This table holds calculated gap between filled and empty levels, change in volume per atom and substitution energy for 13 point defects in crystals that contain antimony, obtained with r2SCAN+D3(BJ)-ATM in the unnamed plane-wave code.

```
crystal	crystal structure	defect	gap between filled and empty levels (eV)	change in volume (%)	substitution energy (eV)
ScSbO4	I-4	Cd-doped, cell of 48 atoms	0.497	-5.19	8.82
MgSb2O6	P4_2/mnm	N-doped, cell of 36 atoms	1.914	0.77	4.65
ScPtSb	half-Heusler	Hf-doped, cell of 48 atoms	0.000	0.12	1.59
BSb	zinc blende	Si-doped, cell of 32 atoms	0.000	2.74	1.43
Sb2TeSe2	R3m	P-doped, cell of 35 atoms	0.000	-1.20	1.26
Ga4GeSb2Se	I-42m	Bi-doped, cell of 40 atoms	0.296	0.52	0.55
ZnGeSb2	I-42d	Sn-doped, cell of 32 atoms	0.000	-0.10	0.53
Sb2AsS2	C2/m	Bi-doped, cell of 30 atoms	0.410	2.47	0.26
Al6InSb7	R3m	Ga-doped, cell of 56 atoms	1.234	-0.73	-0.12
Ga4SnSb2Te	I-42m	Se-doped, cell of 32 atoms	0.370	-1.28	-0.26
Al4SbAsP2	R3m	Se-doped, cell of 32 atoms	0.000	-1.78	-0.70
Ga6In2Sb3As5	P3m1	Se-doped, cell of 48 atoms	0.000	-0.58	-0.83
InSbS	C2/m	O-doped, cell of 36 atoms	1.119	-0.91	-0.88
```

The gap between filled and empty levels and the substitution energy did not appear to be related in any clear way here. The defects were neutral, and their energies were for atoms exchanged with the pure elements.